The following table gathers 9 films that contain germanium. For each of them, the band gap, mean nearest-neighbour distance and electron affinity were obtained by calculation with PBEsol in GPAW 26.7.0.

| crystal | crystal structure | film | band gap (eV) | mean nearest-neighbour distance (Å) | electron affinity (eV) |
|---|---|---|---|---|---|
| HfGeO4(001) | P2/c | 7.4 Å | 2.613 | 1.916 | 3.161 |
| Si6GeC(010) | Cm | 3.7 Å | 0.696 | 2.062 | 4.411 |
| GeTe(11-20) | R3m | 22.9 Å | 0.424 | 2.773 | 4.221 |
| GeO2(101) | rutile | 4.8 Å | 3.495 | 1.790 | 5.467 |
| MgGeO3(0001) | R-3 | 4.6 Å | 3.368 | 1.903 | 1.688 |
| Si2GeC(100) | Pmn2_1 | 8.4 Å | 0.319 | 1.997 | 4.505 |
| GeS2(110) | I-42d | 7.9 Å | 1.927 | 2.164 | 4.682 |
| Si5Ge2C3(100) | C2 | 15.3 Å | 0.377 | 2.014 | 4.339 |
| GeSe2(110) | I-42d | 10.2 Å | 1.373 | 2.316 | 4.694 |

Of all the crystals in the table, GeO2(101) has the largest electron affinity, 5.467 eV, and MgGeO3(0001) the smallest, 1.688 eV. The electron affinity and the mean nearest-neighbour distance do not appear to be related in any clear way for these crystals. Among the 3 crystals that contain oxygen, the mean electron affinity is 3.439 eV. The remaining crystals have a mean of 4.475 eV.